**Crystals that contain indium and their calculated effective hole mass, effective electron mass, c-axis phonon-limited electron mobility at 300 K and transverse speed of sound**

This table gives the effective hole mass, effective electron mass, c-axis phonon-limited electron mobility at 300 K and transverse speed of sound of 13 crystals that contain indium as calculated with PBEsol in Quantum ESPRESSO. For the mobility, the bands were fitted to HSE06 in VASP, and the electron–phonon couplings come from a GGA in Quantum ESPRESSO.

```
crystal    structure  hole mass (mₑ)  electron mass (mₑ)  c-axis phonon-limited electron mobility at 300 K (cm²/(V s))  transverse speed of sound (km/s)
AlInAs2        P-4m2             0.1               0.052                                                        2608.7                              2.60
GaInN2         P-4m2             0.1               0.048                                                        2689.2                              3.32
InBSbP           R3m             0.2               0.316                                                         329.3                              2.94
GaInP2         P-4m2             0.2               0.081                                                        2324.3                              2.99
GaInP2          P3m1             0.2               0.089                                                        1508.1                              2.95
AlInP2           R3m             0.2               0.320                                                         348.0                              3.20
InAlN2           R3m             0.3               0.128                                                        1359.7                              3.69
ScIn2N3        P-3m1             0.4               0.162                                                        1162.2                              3.89
Al2InBN4       P-42m             0.5               0.271                                                         567.8                              4.95
Sc2AlInN4        R3m             0.6               0.428                                                         173.3                              4.94
KInS2           R-3m             0.7               0.209                                                         125.4                              2.59
ScAl2InN4       R-3m             0.7               0.480                                                         180.7                              5.16
ScInN2         P-4m2             1.1               0.269                                                         500.0                              2.89
```

As a rule, where the c-axis phonon-limited electron mobility at 300 K is higher, the effective electron mass is smaller. The tendency does not hold for AlInP2 compared with KInS2. With 348.0 cm²/(V s) its c-axis phonon-limited electron mobility at 300 K is higher than the 125.4 cm²/(V s) of KInS2, while its effective electron mass of 0.320 mₑ is larger than 0.209 mₑ.

For the 3 crystals that contain gallium, the c-axis phonon-limited electron mobility at 300 K averages 2173.9 cm²/(V s). The others average 735.5 cm²/(V s). No crystal here exceeds GaInN2 in c-axis phonon-limited electron mobility at 300 K, which reaches 2689.2 cm²/(V s), and none falls below KInS2, which comes to 125.4 cm²/(V s).